Crystals that contain oxygen: elastic constant C13, density and Young's modulus

Using MACE with MACE-MPA-0, we calculated the elastic constant C13, density and Young's modulus of 7 crystals that contain oxygen. The results are tabulated here.

```
crystal,structure,C13 (GPa),density (g/cm³),Young's modulus (GPa)
InAuO2,R-3m,84.56,9.2,100
LaLuO3,P6_3/mmc,76.43,7.4,141
TiNbO4,R-3m,223.30,5.6,169
Sr4As2O,I4/mmm,26.01,4.4,72
ScFeO3,R32,116.60,4.3,181
Mg5ZnO6,P4/mmm,100.38,4.0,252
VBO3,R-3c,118.05,3.9,197
```

The data show a tendency for density to be lower where Young's modulus is higher. This does not hold for LaLuO3 and Sr4As2O: LaLuO3 has the higher Young's modulus (141 GPa against 72 GPa), but its density is higher (7.4 g/cm³ against 4.4 g/cm³). Across the set, density spans 3.9 g/cm³ (VBO3) to 9.2 g/cm³ (InAuO2).